## Table of band gap, density and volume per atom for crystals of space group R-3m

Calculations with PW91 in GPAW provide the band gap, density and volume per atom of 7 crystals of space group R-3m, which are given in the table below. The mean atomic mass is included for reference. It is derived from the formula, not from the calculations.

| crystal | band gap (eV) | density (g/cm³) | volume per atom (Å³) | mean atomic mass (u) |
|---|---|---|---|---|
| Cd | 0.000 | 8.2 | 22.822 | 112.41 |
| MgAl | 0.000 | 2.2 | 19.594 | 25.64 |
| Rb4PdPtF12 | 1.608 | 4.3 | 18.845 | 48.41 |
| ZrTaSi2 | 0.000 | 7.4 | 18.308 | 82.09 |
| SrCaF4 | 6.859 | 3.7 | 15.256 | 33.95 |
| ScAlN2 | 0.828 | 4.2 | 9.944 | 24.99 |
| MgZnO2 | 2.503 | 5.1 | 9.825 | 30.42 |

- The volume per atom and the band gap tend to move in opposite directions: where the volume per atom is larger, the band gap is usually smaller.
- Rb4PdPtF12 and ZrTaSi2 form an exception: with volume per atom values of 18.845 Å³ and 18.308 Å³, the band gap of Rb4PdPtF12 (1.608 eV) is larger than that of ZrTaSi2 (0.000 eV).
- Of the crystals listed, Cd has the largest volume per atom, 22.822 Å³, and MgZnO2 the smallest, 9.825 Å³.